Elastic constant C12, elastic constant C11 and lattice parameter a of crystals with the bcc structure: calculated values

The following table presents the elastic constant C12, elastic constant C11 and lattice parameter a of 9 crystals with the bcc structure, as calculated with EAM using LAMMPS.

\begin{tabular}{lrrr}
\hline
crystal & C12 (GPa) & C11 (GPa) & a (Å) \\
\hline
Mg & 36 & 35 & 3.5947 \\
Ag & 102 & 94 & 3.2817 \\
Ti & 109 & 120 & 3.2919 \\
Cu & 124 & 131 & 2.8702 \\
Au & 157 & 149 & 3.2557 \\
Ta & 158 & 261 & 3.3025 \\
Mo & 167 & 449 & 3.1501 \\
Pd & 178 & 165 & 3.1189 \\
W & 205 & 515 & 3.1649 \\
\hline
\end{tabular}

Crystals with a higher elastic constant C12 generally have a higher elastic constant C11 as well, although the relation is not strict. Pd and Ta do not follow the tendency. The elastic constant C12 is 178 GPa for Pd and 158 GPa for Ta, so higher for Pd, while the elastic constant C11 of Pd (165 GPa) is lower than that of Ta (261 GPa). The highest elastic constant C11 in the table belongs to W, with 515 GPa. The lowest elastic constant C11 is that of Mg, with 35 GPa.